Crystals that contain germanium compared by densities of states near the Fermi level

The table lists the densities of states near the Fermi level of 10 crystals that contain germanium, calculated with SCAN in VASP. The crystal structures were relaxed beforehand with rev-vdW-DF2. Unlike the calculated properties, the mean atomic mass requires nothing beyond the formula.

| crystal | structure | DOS within 0.2 eV of the Fermi level (states/eV per atom) | mean atomic mass (u) |
|---|---|---|---|
| Al4GeC2 | R3m | 0.25 | 29.2 |
| ScGe2AsO5 | P3m1 | 0.28 | 38.3 |
| ScGe2SbO5 | P3m1 | 0.21 | 43.6 |
| ScGe2BiO5 | P3m1 | 0.22 | 53.2 |
| BeGeTeSe | P-6m2 | 0.18 | 72.1 |
| GeSn4C3 | P3m1 | 0.23 | 72.9 |
| MgGe2SnTe5 | P3m1 | 0.58 | 102.9 |
| VGe2SbTe5 | P3m1 | 0.38 | 106.2 |
| GaGe2SbTe5 | P3m1 | 0.28 | 108.3 |
| GePb5C4 | P3m1 | 0.21 | 115.7 |

No crystal in the table exceeds the density of states near the Fermi level of MgGe2SnTe5, which is 0.58 states/eV per atom, and none falls below that of BeGeTeSe, which is 0.18 states/eV per atom. The table shows no clear relation between density of states near the Fermi level and mean atomic mass. The mean density of states near the Fermi level is 0.35 states/eV per atom for the 4 crystals that contain tellurium and 0.23 states/eV per atom for all others. The members of the series ScGe2AsO5 0.28 states/eV per atom, ScGe2SbO5 0.21 states/eV per atom, ScGe2BiO5 0.22 states/eV per atom differ in a single element, taken from successive periods of one group. Their densities of states near the Fermi level go up at some steps and down at others.